Below are 10 crystals that contain sodium. Their band gaps were calculated with PBE+D3(BJ). The program was CP2K 2026.2. The crystal structures were relaxed beforehand with r2SCAN. The mean atomic mass is not a result of the calculations. It follows from the formula.

| crystal | mean atomic mass (u) | band gap (eV) |
|---|---|---|
| NaBF4 (Cmcm) | 18.30 | 8.298 |
| K2NaAlF6 (Fm-3m) | 24.22 | 7.326 |
| Rb2NaAlF6 (Fm-3m) | 33.49 | 7.283 |
| Cs2NaAlF6 (Fm-3m) | 42.98 | 7.138 |
| Na2H3CO4F (P2_1/m) | 13.09 | 5.301 |
| RbNaSe (half-Heusler) | 62.48 | 1.787 |
| Na2BiSbO6 (R3) | 47.27 | 1.703 |
| K5NaS3 (P-62m) | 34.96 | 1.449 |
| Na3Sb (P6_3/mmc) | 47.68 | 0.475 |
| NaSrIn3P4 (P-43m) | 64.33 | 0.312 |

Compare the mean atomic mass with the band gap. Where the mean atomic mass is higher, the band gap tends to be smaller. Compare K2NaAlF6 with Na2H3CO4F. K2NaAlF6 has a mean atomic mass of 24.22 u, Na2H3CO4F one of 13.09 u. Still, K2NaAlF6 has a larger band gap, with 7.326 eV against 5.301 eV. The series K2NaAlF6 7.326 eV, Rb2NaAlF6 7.283 eV, Cs2NaAlF6 7.138 eV replaces one element by the next one down the group. Each step lowers the band gap. The mean band gap is 7.069 eV for the 5 crystals that contain fluorine. It is 1.145 eV for the others.